# Calculated formation energy and density of states near the Fermi level of crystals that contain tin

The table below gives the formation energy and density of states near the Fermi level of 10 crystals that contain tin, which I calculated with PW91 in GPAW 26.7.0.

| crystal | structure | formation energy (eV/atom) | DOS within 0.2 eV of the Fermi level (states/eV per atom) |
|---|---|---|---|
| SnO2 | fluorite | -1.42 | 0.010 |
| Li2AgSn | F-43m | -0.39 | 0.274 |
| CuRh2Sn | Heusler | -0.32 | 0.399 |
| AuPdSnSb | P3m1 | -0.31 | 0.415 |
| AgPdSnSb | P3m1 | -0.23 | 0.417 |
| Mg2Sn | antifluorite | -0.22 | 0.079 |
| CuAuSnBi | P3m1 | -0.05 | 0.450 |
| Si2Ge5Sn | P3m1 | 0.06 | 0.071 |
| Si2SnPb5 | P3m1 | 0.30 | 0.256 |
| Si2SnC5 | P3m1 | 0.82 | 0.113 |

The density of states near the Fermi level is highest for CuAuSnBi and lowest for SnO2. For these crystals, density of states near the Fermi level and formation energy appear unrelated.